The band gap and density shown in the table for 10 crystals that contain lithium are not measured but computed, using PBEsol as implemented in VASP.

| crystal | band gap (eV) | density (g/cm³) |
|---|---|---|
| Li4I3Br (Pm-3m) | 4.1 | 4.16 |
| LiV2HO6 (R3) | 2.2 | 3.66 |
| Li3TaTe2Se2 (Cmm2) | 2.0 | 3.98 |
| Li3TaO4 (I4/mmm) | 1.5 | 6.22 |
| Li2NbVO6 (Fm-3m) | 0.6 | 3.83 |
| Li4Hf2TaV (Pmm2) | 0.0 | 7.24 |
| Li2AuGe (F-43m) | 0.0 | 8.11 |
| LiNi8 (I4/mmm) | 0.0 | 8.46 |
| LiZr (CsCl type) | 0.0 | 4.45 |
| LiIn (R-3m) | 0.0 | 4.88 |

Crystals with a larger band gap tend to have a lower density, although this is a tendency rather than a strict rule. A counterexample is provided by Li4I3Br, whose band gap of 4.1 eV is larger than the 0.6 eV of Li2NbVO6, while its density (4.16 g/cm³) is nevertheless higher than the 3.83 g/cm³ of Li2NbVO6.